This table holds calculated net spin moment per atom, volume per atom and density for 11 crystals that contain neodymium. The method was PBEsol, and the unnamed program.

```
crystal,structure,net moment per atom (μB),volume per atom (Å³),density (g/cm³)
LaNdS2,P4/mmm,0.913,23.729,6.08
NdSm,NiAs type,5.291,32.241,7.59
NdGa3,Cu3Au type,0.000,19.283,7.61
PaBa2NdO6,Fm-3m,0.300,17.430,7.11
NdCdPd,P-62m,1.228,22.198,9.05
NdB6,Pm-3m,0.488,9.934,4.99
NdAl2BO6,R32,0.300,9.678,5.23
NdSmZn2,Heusler,2.448,23.540,7.50
Nd2TeS2,P-3m1,1.200,27.145,5.88
Nd2PtO4,Fmmm,0.000,14.186,9.16
Nd2NiO4,Fmmm,0.000,12.226,7.98
```

The data show that a larger net spin moment per atom is usually found alongside a larger volume per atom. Against the tendency, NdGa3 shows a larger volume per atom than NdB6 (19.283 Å³ against 9.934 Å³) together with a smaller net spin moment per atom (0.000 μB against 0.488 μB).

Another exception is found for Nd2PtO4 and NdAl2BO6. Although Nd2PtO4 has the larger volume per atom (14.186 Å³, against 9.678 Å³ for NdAl2BO6), its net spin moment per atom of 0.000 μB is smaller than that of NdAl2BO6, which is 0.300 μB. Of all entries, NdSm has the largest volume per atom (32.241 Å³) and NdAl2BO6 the smallest (9.678 Å³).